## Table of work function and density of states near the Fermi level for films with (110) faces

We calculated the work function and density of states near the Fermi level of 7 films with (110) faces with BEEF-vdW in VASP. The results are collected in the table below. The crystal structures were relaxed beforehand with a different method, r2SCAN.

\begin{tabular}{lrrrr}
\hline
crystal & crystal structure & film & work function (eV) & DOS within 0.2 eV of the Fermi level (states/eV per atom) \\
\hline
Ti2N(110) & rutile & 10.4 Å & 3.7 & 0.8 \\
Zr3AlIn2(110) & P4/mmm & 8.7 Å & 4.0 & 1.0 \\
Sc5As4Se(110) & I4/m & 12.1 Å & 4.0 & 0.2 \\
TiNb2Mo3(110) & P4/mmm & 4.5 Å & 4.6 & 1.5 \\
Al5Co2NiIr2(110) & P2/m & 5.3 Å & 4.7 & 0.6 \\
TiTa4Mo5(110) & P4/mmm & 9.0 Å & 4.8 & 0.9 \\
NiRu2Si2Ge(110) & P4/mmm & 6.3 Å & 5.0 & 0.5 \\
\hline
\end{tabular}

Of all crystals in the table, TiNb2Mo3(110) has the highest density of states near the Fermi level and Sc5As4Se(110) the lowest. There is no clear trend linking the work function to the density of states near the Fermi level in this set of crystals. The 3 crystals that contain titanium have a mean density of states near the Fermi level of 1.1 states/eV per atom. The mean for the other crystals is 0.6 states/eV per atom.